This data set lists the band gap, formation energy and volume per atom of 14 crystals that contain aluminium. All values were calculated with PBE+D4 in CP2K.

| crystal | structure | band gap (eV) | formation energy (eV/atom) | volume per atom (Å³) |
|---|---|---|---|---|
| Al2PN | Pmc2_1 | 0.603 | -0.904 | 14.624 |
| Al2GaInN4 | Pm | 1.686 | -0.891 | 11.928 |
| Al3Ga3AsN5 | Cm | 0.000 | -0.752 | 12.614 |
| Al3Ga3SbN5 | Cm | 0.000 | -0.568 | 13.359 |
| Al3GaAs3P | Amm2 | 1.359 | -0.439 | 22.224 |
| Al7GaAs8 | Pm | 1.485 | -0.420 | 22.916 |
| KLaAl2As2 | Pm | 0.215 | -0.399 | 30.999 |
| AlGa2As2P | Imm2 | 1.111 | -0.390 | 22.011 |
| AlGa2In3N6 | P31m | 0.530 | -0.362 | 13.448 |
| Al3SbAsP | Cm | 0.883 | -0.343 | 23.802 |
| AlGa2SbAs2 | Imm2 | 0.440 | -0.232 | 24.919 |
| Al4Cu | I4/mmm | 0.000 | -0.070 | 14.684 |
| AlGaIn3Sb5 | Cm | 0.000 | -0.065 | 32.621 |
| AlGa3Bi2As2 | Cm | 0.000 | -0.065 | 27.298 |

AlGaIn3Sb5 has the largest volume per atom of all entries, at 32.621 Å³. At the other end is Al2GaInN4, with 11.928 Å³. As a rule, though not without exception, a higher formation energy is accompanied by a larger volume per atom in this set.

The trend does not hold for Al4Cu and KLaAl2As2. Although Al4Cu has the higher formation energy of the two (-0.070 eV/atom versus -0.399 eV/atom), its volume per atom of 14.684 Å³ is smaller than that of KLaAl2As2 (30.999 Å³). Splitting the table, the 5 crystals that contain nitrogen average 13.195 Å³ in volume per atom, and the remainder 24.608 Å³. Please bear in mind that some of these crystals exist only on paper, and calculations like these do not show which can be made.